Listed below are 8 crystals that contain oxygen. Their mean nearest-neighbour distances were calculated in GPAW 26.7.0 with PBEsol. The mean atomic mass is not calculated but taken from the formula.

```
crystal                    mean atomic mass (u)  mean nearest-neighbour distance (Å)
Ge2SbPO (Cm)                              62.80                               2.1016
TaRuO4 (Pmmm)                             57.67                               1.9806
TaNb2VO10 (Pm)                            41.26                               1.8022
Ag3PO4 (P-43n)                            52.32                               1.8621
Ca3Zr2HfO9 (Cmmm)                         41.68                               2.1376
GeO2 (P2_13)                              34.88                               1.7544
CdPbO3 (cubic perovskite)                 73.52                               2.2554
PdO (P4_2/mmc)                            61.21                               2.0286
```

Mostly, a crystal with a higher mean atomic mass also has a larger mean nearest-neighbour distance. TaRuO4 and Ca3Zr2HfO9 go against this. TaRuO4 has the higher mean atomic mass (57.67 u against 41.68 u) but a smaller mean nearest-neighbour distance (1.9806 Å against 2.1376 Å). The largest mean nearest-neighbour distance belongs to CdPbO3 at 2.2554 Å, the smallest mean nearest-neighbour distance to GeO2 at 1.7544 Å.